# Maximum zone-centre phonon frequency without LO shift, minimum optical phonon frequency, mean nearest-neighbour distance and minimum direct gap of crystals of three elements: calculated values

Listed below are the maximum zone-centre phonon frequency without LO shift, minimum optical phonon frequency, mean nearest-neighbour distance and minimum direct gap of 8 crystals of three elements. All values were calculated at the r2SCAN level, with VASP used throughout.

```
crystal,structure,"max. phonon at Γ, no LO shift (cm⁻¹)",min. optical phonon at Γ (cm⁻¹),mean nearest-neighbour distance (Å),minimum direct gap (eV)
Sc4AlN5,I4/mmm,794.70,-125.1,2.1389,0.467
TlBiS2,R-3m,243.58,38.9,2.9371,0.727
Zr3Ni3Sb4,I-43d,272.31,93.6,2.6086,0.758
CePdSn,half-Heusler,142.73,109.3,2.8963,0.243
Ga2InN3,I-4m2,660.73,126.5,1.9956,1.019
ScVO4,Cmcm,953.76,142.1,1.7724,3.423
B3AsP2,I-4m2,793.04,220.8,1.9858,1.268
GaAlN2,P4/mmm,674.70,237.2,2.0671,2.905
```

A tendency is observed for the mean nearest-neighbour distance to be smaller where the minimum direct gap is larger. Not every pair fits. For TlBiS2 the minimum direct gap is 0.727 eV and the mean nearest-neighbour distance is 2.9371 Å. For Sc4AlN5 they are 0.467 eV and 2.1389 Å. The mean nearest-neighbour distance of TlBiS2 is larger, although its minimum direct gap is larger. Among the crystals listed, the minimum direct gap is largest for ScVO4, at 3.423 eV, and smallest for CePdSn, at 0.243 eV.

For the tabulated phonon frequencies, a negative sign marks an imaginary value. A structure that shows one or more such values is not stable in its present form.